### Density, mean nearest-neighbour distance and formation energy for a set of crystals of space group Pm that contain arsenic

Below are 11 crystals of space group Pm that contain arsenic with their density, mean nearest-neighbour distance and formation energy, all computed with PBEsol using VASP.

| crystal | density (g/cm³) | mean nearest-neighbour distance (Å) | formation energy (eV/atom) |
|---|---|---|---|
| Al6AsN5 | 3.53 | 1.93 | −1.08 |
| Al6As4PN | 3.52 | 2.26 | −0.49 |
| Al3GaAs3P | 3.80 | 2.41 | −0.43 |
| Ga2AsP | 4.77 | 2.38 | −0.35 |
| Ta2NbAs2P | 10.00 | 2.48 | −0.28 |
| Ga6As4PN | 5.27 | 2.27 | −0.26 |
| AlIn2As3 | 5.07 | 2.53 | −0.26 |
| GaIn3As4 | 5.54 | 2.55 | −0.21 |
| Al7Ga2InSb6As4 | 4.52 | 2.56 | −0.19 |
| AlGa2InSb3As | 5.23 | 2.59 | −0.10 |
| In6As4PN | 5.68 | 2.46 | −0.09 |

Sorting by mean nearest-neighbour distance roughly sorts by formation energy as well, with higher formation energies mostly among crystals of larger mean nearest-neighbour distance. The tendency fails for GaIn3As4 compared with In6As4PN. Its mean nearest-neighbour distance is larger (2.55 Å against 2.46 Å), but its formation energy is lower (−0.21 eV/atom against −0.09 eV/atom).

Averaged over the 5 crystals that contain indium, the formation energy is −0.17 eV/atom, against −0.48 eV/atom for the rest. The formation energy ranges from −1.08 eV/atom for Al6AsN5 to −0.09 eV/atom for In6As4PN. The series Al6As4PN −0.49 eV/atom, Ga6As4PN −0.26 eV/atom, In6As4PN −0.09 eV/atom shows the formation energy increasing steadily as the changing element moves down its group.